# Calculated volume per atom, formation energy and density for crystals that contain zirconium

The table listed the volume per atom, formation energy and density of 9 crystals that contain zirconium, calculated with rev-vdW-DF2 in CP2K. Calculations of this kind did not show whether all of these crystals can be made, and some of them exist only on paper.

\begin{tabular}{lrrrr}
\hline
crystal & structure & volume per atom (Å³) & formation energy (eV/atom) & density (g/cm³) \\
\hline
ZrHf4N5 & R-3m & 11.543 & -2.083 & 12.59 \\
ZrHf2TiCl16 & P1 & 26.290 & -1.986 & 3.36 \\
Ba2ZrTiS6 & P-3m1 & 24.337 & -1.958 & 4.14 \\
ZrHf3S8 & P2/m & 21.640 & -1.808 & 5.65 \\
Zr2Se3S & Cm & 24.905 & -1.479 & 5.02 \\
ZrHfTiSe6 & R3 & 24.340 & -1.294 & 6.00 \\
Zr4C3N & Pm-3m & 12.852 & -1.292 & 6.70 \\
ZrWN2 & P-3m1 & 11.118 & -1.024 & 11.32 \\
ZrPtSe4 & C2/m & 23.884 & -0.787 & 6.98 \\
\hline
\end{tabular}

Crystals with a higher density tended to have a smaller volume per atom. An exception was ZrHf4N5: its density of 12.59 g/cm³ was higher than the 11.32 g/cm³ of ZrWN2, yet its volume per atom, 11.543 Å³, was larger than that of ZrWN2, 11.118 Å³. ZrHf4N5 had a larger volume per atom than ZrWN2 and was still the denser of the two. This followed from its heavier atoms, 87.5 u on average against 75.8 u. The density ranged from 3.36 g/cm³ for ZrHf2TiCl16 to 12.59 g/cm³ for ZrHf4N5. Averaged over the 3 crystals that contain nitrogen, the density was 10.20 g/cm³, and over the rest 5.19 g/cm³.